# Band gap and effective hole mass in a set of crystals that contain nitrogen

Listed here are 11 crystals that contain nitrogen together with their band gap and effective hole mass, each value having been calculated at the vdW-DF-cx level in SIESTA 5.4.2.

```
crystal              band gap (eV)  hole mass (mₑ)
AlN (wurtzite)                4.21           0.638
ScAlN2 (R-3m)                 0.78           0.493
Li4Si2PN3 (Amm2)              0.50           0.920
MgCN2 (R-3m)                  3.55           1.213
ZnSiN2 (P3m1)                 0.74           0.611
ScB2N3 (Fmm2)                 0.41           1.043
HfPbN2 (P4/nmm)               0.65           0.240
La3Si2N3O4 (Immm)             1.10           0.967
ScInN2 (R3m)                  1.30           0.903
Rb2Zr2Au2PN3 (Fmm2)           0.74           0.388
ZrNCl (R-3m)                  1.65           0.919
```

Among the crystals in the table, AlN has the largest band gap, at 4.21 eV, while ScB2N3 has the smallest, at 0.41 eV. Within this set, the effective hole mass does not follow the band gap in any recognizable way.